The following table reports calculated density and mean nearest-neighbour distance for 6 crystals that contain lithium. The calculations were made with AM05, and ABINIT was used throughout. The column of mean atomic mass is derived from the chemical formulae rather than from the calculations.

| crystal | density (g/cm³) | mean nearest-neighbour distance (Å) | mean atomic mass (u) |
|---|---|---|---|
| Li2CN2 (I4/mmm) | 1.51 | 1.5702 | 10.8 |
| Li2P2C (I4/mmm) | 1.22 | 2.0262 | 17.6 |
| Li2As2C (I4/mmm) | 2.18 | 2.1303 | 35.1 |
| BaLiF3 (cubic perovskite) | 5.25 | 2.1613 | 40.3 |
| Li2S (antifluorite) | 1.66 | 2.4643 | 15.3 |
| KLiTe2 (P6_3/mmc) | 3.53 | 3.0399 | 75.3 |

At the upper end of the range in density stands BaLiF3, with 5.25 g/cm³. At the lower end stands Li2P2C, with 1.22 g/cm³. In general, a higher density is accompanied by a higher mean atomic mass, though the relation is not strict. Compare Li2CN2 and Li2P2C: the density is higher for Li2CN2 (1.51 g/cm³ against 1.22 g/cm³), whereas the mean atomic mass of Li2CN2 is lower (10.8 u against 17.6 u). This does not follow the tendency. Li2P2C is less dense than Li2CN2 despite its heavier atoms. The reason is the larger space each atom occupies in Li2P2C, 24.0 Å³ as opposed to 11.9 Å³. Of the crystals listed, 3 contain carbon. Their mean density is 1.64 g/cm³, compared with 3.48 g/cm³ for the others.